**Lattice parameter b and mean nearest-neighbour distance of crystals of space group P2/m that contain sulfur**

The table lists the lattice parameter b and mean nearest-neighbour distance of 9 crystals of space group P2/m that contain sulfur, calculated with rVV10 in the unnamed code. The column of mean atomic mass is taken from the formula alone.

| crystal | b (Å) | mean atomic mass (u) | mean nearest-neighbour distance (Å) |
|---|---|---|---|
| HfPtS4 | 3.652 | 83.64 | 2.48 |
| PtGeSe2S2 | 3.670 | 81.63 | 2.48 |
| ZrWS4 | 3.459 | 67.22 | 2.49 |
| ZrMoS4 | 3.475 | 52.57 | 2.49 |
| Zr2MoSnS8 | 3.621 | 54.47 | 2.52 |
| ZrPt3Se4S4 | 3.708 | 93.38 | 2.53 |
| HfTiSe2S2 | 3.629 | 74.74 | 2.53 |
| Pt3PbSe4S4 | 3.769 | 103.05 | 2.54 |
| BiSbSe2S | 4.124 | 104.15 | 2.87 |

Broadly, lattice parameter b and mean atomic mass rise together, so a larger lattice parameter b usually means a higher mean atomic mass. PtGeSe2S2 goes against this: its lattice parameter b is larger than that of HfPtS4 (3.670 Å against 3.652 Å), yet its mean atomic mass is lower (81.63 u against 83.64 u).

At the extremes of lattice parameter b stand BiSbSe2S with 4.124 Å and ZrWS4 with 3.459 Å. The 5 crystals that contain selenium have a mean lattice parameter b of 3.780 Å, the others one of 3.552 Å.